Calculated values of density and elastic constant C11 for crystals that contain cadmium

The following table contains the calculated density and elastic constant C11 for 8 crystals that contain cadmium. All values were obtained with PBE+D3 in SIESTA 5.4.2.

| crystal | structure | density (g/cm³) | C11 (GPa) |
|---|---|---|---|
| Zn3CdO4 | P3m1 | 5.84 | 145.92 |
| Cd4TeSe3 | P-43m | 5.68 | 55.40 |
| Ga2CdTe4 | I-4 | 5.56 | 41.32 |
| CdSe | wurtzite | 5.52 | 67.30 |
| Zn3CdSe4 | P3m1 | 5.27 | 89.32 |
| Ga2CdSe4 | I-4 | 5.16 | 53.18 |
| ZnCdSeS | P3m1 | 5.08 | 87.56 |
| Mg2CdHg2S5 | I-4m2 | 4.88 | 85.44 |

With 5.84 g/cm³, Zn3CdO4 showed the highest density of all entries. At the other end, the density of Mg2CdHg2S5 was 4.88 g/cm³. A comparison of the density with the elastic constant C11 revealed no systematic connection for these crystals.